The table below lists the density of states near the Fermi level and net spin moment per atom of 7 crystals that contain titanium, calculated with HSE06 in the unnamed plane-wave code. The mean atomic mass column does not come from the calculations but from the chemical formula.

```
crystal,DOS within 0.2 eV of the Fermi level (states/eV per atom),mean atomic mass (u),net moment per atom (μB)
KBaTi2O6 (Fm-3m),0.2,37,0.10
TiAl5 (R32),0.3,30,0.17
Zr2TiMoN4 (P3m1),0.2,48,0.19
TiCu7 (Fm-3m),0.5,62,0.25
TiAlCu2 (P4/mmm),0.4,50,0.26
TiAlAg2 (P4/mmm),0.4,73,0.33
TiCu3 (Cu3Au type),0.7,60,0.61
```

The net spin moment per atom ranges from 0.10 μB for KBaTi2O6 to 0.61 μB for TiCu3. There is a general tendency for the net spin moment per atom and the density of states near the Fermi level to rise together, though not in every case. Compare TiAlAg2 and TiCu7: the net spin moment per atom is larger for TiAlAg2 (0.33 μB, against 0.25 μB), but the density of states near the Fermi level is lower (0.4 states/eV per atom, against 0.5 states/eV per atom). On average, the net spin moment per atom is 0.37 μB for the 3 crystals that contain copper and 0.20 μB for the remaining ones.